The table below gives the ionisation energy and minimum direct gap of 13 films with (11-20) faces, as calculated with PBE in GPAW 26.7.0. The calculations were done on structures that had previously been relaxed with PBEsol.

```
crystal            crystal structure                   film  ionisation energy (eV)  minimum direct gap (eV)
GaInSbN(11-20)                  P3m1                  7.7 Å                   4.402                      0.4
Ga2SbP(11-20)                   P3m1                  6.1 Å                   4.882                      0.8
SrAlGeH(11-20)                  P3m1                  8.5 Å                   3.954                      0.9
Cd2AsI(11-20)                    R3m                  9.0 Å                   5.138                      1.2
Ga2InBiSb2(11-20)               P3m1                  4.5 Å                   4.466                      1.3
AlGaSbP(11-20)                  P3m1                  8.2 Å                   4.910                      1.3
CdHgS2(11-20)                   P3m1                  8.3 Å                   5.899                      1.4
GaAlN2(11-20)                   P3m1                  4.7 Å                   5.452                      1.7
Al3Sb2As(11-20)                 P3m1                  4.2 Å                   5.104                      1.8
Zn2Cd2S3O(11-20)                   –  8 Å, O at the surface                   5.869                      1.8
AlGaInAs3(11-20)                P3m1                  4.1 Å                   5.197                      1.9
MgZn2Te3(11-20)                 P3m1                  8.7 Å                   5.390                      2.1
BeCdSeS(11-20)                   R3m                  7.7 Å                   6.029                      2.3
```

The ionisation energy ranges from 3.954 eV for SrAlGeH(11-20) to 6.029 eV for BeCdSeS(11-20). The minimum direct gap and the ionisation energy broadly rise together: the crystals with a larger minimum direct gap mostly have a higher ionisation energy. Against this tendency, AlGaInAs3(11-20) has a larger minimum direct gap than CdHgS2(11-20) (1.9 eV against 1.4 eV) and still a lower ionisation energy (5.197 eV against 5.899 eV). Another case of this kind is given by MgZn2Te3(11-20) and Zn2Cd2S3O(11-20). The minimum direct gap of MgZn2Te3(11-20) is larger, at 2.1 eV against 1.8 eV, but the ionisation energy of MgZn2Te3(11-20) is lower, with 5.390 eV compared with 5.869 eV for Zn2Cd2S3O(11-20).